For 10 crystals that contain bismuth, we calculated the minimum direct gaps with mBJ, using VASP 6.6.1, and the results are collected in the table below. The calculations start from structures that had already been relaxed with PBE. The column for mean atomic mass is derived from each formula and does not depend on the calculations.

| crystal | minimum direct gap (eV) | mean atomic mass (u) |
|---|---|---|
| Ba2TaBiO6 (Pmm2) | 3.25 | 76 |
| TaSn2BiO6 (Pmm2) | 2.82 | 72 |
| Sr2TaBiO6 (Pmm2) | 3.14 | 66 |
| NaBiO2 (C2/c) | 2.01 | 66 |
| LaGa2BiO6 (P4/mmm) | 3.30 | 58 |
| Ca2TaBiO6 (Pmm2) | 3.08 | 57 |
| KZr2BiO6 (P4/mmm) | 3.72 | 53 |
| YAl2BiO6 (I-42m) | 3.59 | 45 |
| Si4BiSb3O14 (R-3m) | 3.21 | 41 |
| NaLi6BiO6 (R-3m) | 2.81 | 26 |

The values of the minimum direct gap span from 2.01 eV, found for NaBiO2, to 3.72 eV, found for KZr2BiO6. The data give no clear sign that the minimum direct gap depends on the mean atomic mass in this set. The minimum direct gap grows steadily along Ca2TaBiO6 3.08 eV, Sr2TaBiO6 3.14 eV, Ba2TaBiO6 3.25 eV, in which only one element changes, each time to the next member down its group. Some of these crystals exist only on paper, and calculations of this kind cannot show whether all of them can be made.